**Crystals of space group C222 that contain tungsten: calculated density, lattice parameter b and lattice parameter c**

Listed below are 6 crystals of space group C222 that contain tungsten together with their density, lattice parameter b and lattice parameter c. These values were obtained from PET-OMat-S calculations in UPET. The values of mean atomic mass were taken from the formulas and are not outputs of the calculations.

```
crystal   mean atomic mass (u)  density (g/cm³)   b (Å)   c (Å)
Al4Ni2W3                 86.31             10.0  8.1801  6.7030
TaW2Si6                  79.68              9.5  8.1158  6.5613
Ta2WSi6                  79.36              9.2  8.2786  6.5691
Zr2WGe6                  89.12              8.6  8.8574  6.9187
WMo2Si6                  60.47              7.4  8.0013  6.5989
Cr2WSi6                  50.70              6.7  7.7774  6.4437
```

At 8.8574 Å, the lattice parameter b of Zr2WGe6 is the largest in this set. That of Cr2WSi6, at 7.7774 Å, is the smallest. In general, crystals with a larger lattice parameter b also have a higher mean atomic mass, although the relation is not strict. This does not hold for Ta2WSi6 and Al4Ni2W3. The lattice parameter b is 8.2786 Å for Ta2WSi6 and 8.1801 Å for Al4Ni2W3, whereas the mean atomic mass is 79.36 u for Ta2WSi6 and 86.31 u for Al4Ni2W3, so that the mean atomic mass of Ta2WSi6 is lower.